**Computed change in volume per atom and distance to the site's neighbours across aluminium-doped crystals**

For 10 aluminium-doped crystals, the change in volume per atom and distance to the site's neighbours were calculated with r2SCAN using the unnamed plane-wave code. The results are given below.

| crystal | crystal structure | defect | change in volume (%) | mean distance to neighbours (Å) |
|---|---|---|---|---|
| CaPd5Se | P4/mmm | Al-doped, cell of 28 atoms | -2.18 | 2.79 |
| MgZnSe2 | R3m | Al-doped, cell of 28 atoms | 1.79 | 2.45 |
| MoSiSn | P3_212 | Al-doped, cell of 27 atoms | -1.37 | 2.70 |
| Si9Ge5 | R3m | Al-doped, cell of 42 atoms | 0.19 | 2.44 |
| Mg2Pt | I4/mcm | Al-doped, cell of 24 atoms | -0.86 | 2.58 |
| Ga2In2Sb3As | Cm | Al-doped, cell of 32 atoms | 0.00 | 2.66 |
| ZrPdSn | half-Heusler | Al-doped, cell of 24 atoms | -0.70 | 2.69 |
| TiSiN2O | Cc | Al-doped, cell of 30 atoms | 1.83 | 1.83 |
| SiGe3 | R3m | Al-doped, cell of 64 atoms | 0.10 | 2.44 |
| Ga2HgS4 | I-4 | Al-doped, cell of 35 atoms | -0.27 | 2.30 |

Of the crystals listed, Al-doped TiSiN2O has the largest change in volume per atom (1.83 %) and Al-doped CaPd5Se the smallest change in volume per atom (-2.18 %). Where the change in volume per atom is larger, the distance to the site's neighbours is usually smaller. The tendency does not hold for Al-doped MgZnSe2 and Al-doped Ga2HgS4. Although Al-doped MgZnSe2 has the larger change in volume per atom, 1.79 % compared with -0.27 %, its distance to the site's neighbours of 2.45 Å is larger than the 2.30 Å of Al-doped Ga2HgS4.